**Table of maximum atomic spin moments for crystals that contain oxygen**

The maximum atomic spin moments given here for 16 crystals that contain oxygen are results of WC calculations carried out with SIESTA. Unlike the other values, the mean atomic mass is obtained from the formula alone.

| crystal | structure | mean atomic mass (u) | max. spin moment of an atom (μB) |
|---|---|---|---|
| BiFeO3 | R3c | 62.56 | 3.7 |
| La3VO6 | P-62m | 56.37 | 1.7 |
| La6TiVO12 | P-62m | 56.21 | 1.7 |
| TiRu2BiO6 | R3 | 55.50 | 0.0 |
| ZrHf2VO8 | Pmm2 | 52.26 | 1.1 |
| CdCuO2 | R3m | 51.99 | 0.0 |
| Sr2CuWO6 | I4/m | 51.86 | 0.0 |
| NiWO4 | P2/c | 51.09 | 1.5 |
| BaSrMnCoO5 | Pmmm | 46.54 | 3.0 |
| MnCoRu2O6 | R3 | 41.20 | 2.8 |
| MnRuO3 | R3c | 40.80 | 3.3 |
| Mn2Cd2O7 | Fd-3m | 40.61 | 2.1 |
| Nb3VO8 | C222 | 38.14 | 0.9 |
| Sc2FeRuO6 | R3 | 34.28 | 3.6 |
| NiAs2O6 | P-31m | 33.84 | 1.6 |
| Ti2NbVO8 | C222 | 30.63 | 1.5 |

For the 4 crystals that contain manganese, the maximum atomic spin moment averages 2.8 μB. The remaining crystals average 1.4 μB. The maximum atomic spin moment and the mean atomic mass do not appear to be related in any clear way here.